## Crystals of space group Pmmm: Fermi velocity, lattice parameter a, lattice parameter b and density

The values of Fermi velocity, lattice parameter a, lattice parameter b and density shown here for 6 crystals of space group Pmmm were obtained from calculations with optB86b-vdW, run in VASP.

```
crystal	mean Fermi velocity (×10⁵ m/s)	a (Å)	b (Å)	density (g/cm³)
Zn2NiPd	8.084	2.8049	3.3027	9.5
CoNiPdPt	2.572	3.6049	3.7885	13.3
NiPdPtRu	2.820	3.7895	3.7934	14.0
NiCuPdSn	5.821	3.7622	3.8009	10.1
FeNiPdPt	2.878	3.6429	3.8165	12.9
MnNiPdPt	3.098	3.6794	3.8203	12.7
```

Among these crystals, NiPdPtRu has the highest density, 14.0 g/cm³, and Zn2NiPd has the lowest, 9.5 g/cm³. On the whole, Fermi velocity and density move in opposite directions here: where the Fermi velocity is higher, the density is mostly lower. A departure from this pattern is seen for NiPdPtRu and CoNiPdPt. Their Fermi velocities are 2.820 ×10⁵ m/s and 2.572 ×10⁵ m/s, so NiPdPtRu has the higher Fermi velocity, but the densities are 14.0 g/cm³ and 13.3 g/cm³, so the density of NiPdPtRu is higher.